## Calculated net spin moment per atom and band gap on the k-point mesh of crystals that contain chromium

Calculations with PBE+U in VASP gave the net spin moment per atom and band gap on the k-point mesh of 15 crystals that contain chromium, which are collected in this table. Gaps under 0.1 eV are given as zero. Unlike the other columns, the mean atomic mass followed directly from the chemical formula.

```
crystal      structure  mean atomic mass (u)  net moment per atom (μB)  gap on the k-point mesh (eV)
Rb2KCrF6         Fm-3m                 37.60                       0.3                          4.35
VCr2GaO6            C2                 32.07                       0.0                          2.15
KCrO2F          P2_1/m                 28.42                       0.4                          1.96
Cr3CoO6             Pc                 31.09                       0.3                          1.76
Cr2MoO6           Aea2                 32.88                       0.7                          1.34
Cs2KCrO3         P2_13                 57.84                       0.4                          1.30
Cs3Cr5O9          P31m                 47.22                       0.9                          1.14
K2Cr4O9         P4_2/m                 28.68                       0.0                          0.95
Mg2MnCr2O8      Pmn2_1                 25.81                       0.5                          0.58
CrCu2P2O8          P-1                 28.39                       0.0                          0.50
LiCr4Ni3O12       Im-3                 29.15                       0.7                          0.00
Eu2CrGa8        P4/mmm                 83.06                       1.0                          0.00
LiCr3Co2O8         R3m                 29.20                       0.4                          0.00
Cr4Co3AgO12       Im-3                 34.23                       0.2                          0.00
MgCrCuO4          Pnma                 29.12                       0.1                          0.00
```

The net spin moments per atom did not follow the band gaps on the k-point mesh in any clear way. Averaged over the 4 crystals that contain potassium, the band gap on the k-point mesh was 2.14 eV. For the rest it was 0.68 eV.